**Calculated lattice parameter a and elastic constant C33 for a set of crystals of space group P6_3mc**

Calculations with rev-vdW-DF2 in VASP 6.6.1 provided the lattice parameter a and elastic constant C33 of the 8 crystals of space group P6_3mc collected in the following table.

| crystal | a (Å) | C33 (GPa) |
|---|---|---|
| PbSe | 4.157 | 23 |
| SnSe | 4.075 | 28 |
| Al2TeSe | 3.933 | 33 |
| GeSe | 3.789 | 30 |
| ZrS2 | 3.658 | 37 |
| TiS2 | 3.386 | 41 |
| MoTeS | 3.348 | 61 |
| WTeS | 3.347 | 60 |

A higher elastic constant C33 is, for the most part, accompanied by a smaller lattice parameter a. Al2TeSe and GeSe do not follow the tendency. The elastic constant C33 is 33 GPa for Al2TeSe and 30 GPa for GeSe, so higher for Al2TeSe, while the lattice parameter a of Al2TeSe (3.933 Å) is larger than that of GeSe (3.789 Å). In the series GeSe 30 GPa, SnSe 28 GPa, PbSe 23 GPa, a single element is replaced by the next one down its group of the periodic table, and the elastic constant C33 falls at each step. On average, the elastic constant C33 is 50 GPa for the 4 crystals that contain sulfur and 28 GPa for the others. The elastic constant C33 ranges from 23 GPa for PbSe to 61 GPa for MoTeS.